Table of formation energy, volume per atom and density of states near the Fermi level, crystals of space group P6/mmm

For 12 crystals of space group P6/mmm, the formation energy, volume per atom and density of states near the Fermi level were calculated with PBE using Quantum ESPRESSO 7.5. The results are collected in the following table. The mean atomic mass is derived from the formula alone and does not come from the calculations.

| crystal | formation energy (eV/atom) | mean atomic mass (u) | volume per atom (Å³) | DOS within 0.2 eV of the Fermi level (states/eV per atom) |
|---|---|---|---|---|
| TiB2 | -1.064 | 23.16 | 8.55 | 0.1 |
| HfB2 | -1.009 | 66.70 | 9.97 | 0.1 |
| LaGa2 | -0.705 | 92.79 | 24.17 | 0.5 |
| HfCo3P2 | -0.693 | 69.54 | 12.33 | 0.8 |
| ZrIr3B2 | -0.581 | 114.92 | 13.10 | 0.4 |
| CaPt5 | -0.527 | 169.25 | 18.49 | 0.6 |
| ZrRu3B2 | -0.461 | 69.34 | 12.71 | 0.8 |
| LuSi2 | -0.411 | 77.05 | 18.21 | 0.5 |
| NaHg2 | -0.244 | 141.39 | 25.80 | 0.3 |
| AlB2 | -0.036 | 16.20 | 8.57 | 0.1 |
| MoGe | 0.049 | 84.29 | 18.29 | 0.6 |
| LaAg3B2 | 0.414 | 80.69 | 16.25 | 0.5 |

The largest volume per atom in the table belongs to NaHg2, at 25.80 Å³. The smallest belongs to TiB2, at 8.55 Å³. Crystals with a higher mean atomic mass tend to have a larger volume per atom as well. ZrIr3B2 and LuSi2 run against this tendency. ZrIr3B2 has the higher mean atomic mass of the two (114.92 u against 77.05 u), yet its volume per atom is smaller (13.10 Å³ against 18.21 Å³). Taking the 6 crystals that contain boron as a group gives a mean volume per atom of 11.53 Å³, compared with 19.55 Å³ for the rest of the table.